Using PBE+D4 in CP2K 2026.2, ionisation energy and band gap were calculated for 8 films with (110) faces, and the table gives the results. The crystal structures were relaxed beforehand with another method, PBEsol.

| crystal | crystal structure | film | ionisation energy (eV) | band gap (eV) |
|---|---|---|---|---|
| GaB2As3(110) | Cmc2_1 | 16.1 Å | 4.569 | 0.801 |
| InAs(110) | zinc blende | 6.5 Å | 4.873 | 0.398 |
| ZnCdTe2(110) | I-42d | 8.9 Å | 4.894 | 1.716 |
| AlSb(110) | zinc blende | 4.4 Å | 5.259 | 1.430 |
| InP(110) | zinc blende | 18.7 Å | 5.285 | 1.001 |
| GaP(110) | zinc blende | 11.5 Å | 5.298 | 1.136 |
| AlCuTe2(110) | I-42d | 4.2 Å | 5.443 | 1.778 |
| NaCl(110) | rock salt | 15.8 Å | 6.274 | 4.341 |

On the whole, the crystals with a higher ionisation energy are also those with a larger band gap, with some exceptions. Against the trend, the band gap of InP(110) (1.001 eV) is smaller than that of ZnCdTe2(110) (1.716 eV), even though the ionisation energy of InP(110) is higher, 5.285 eV against 4.894 eV.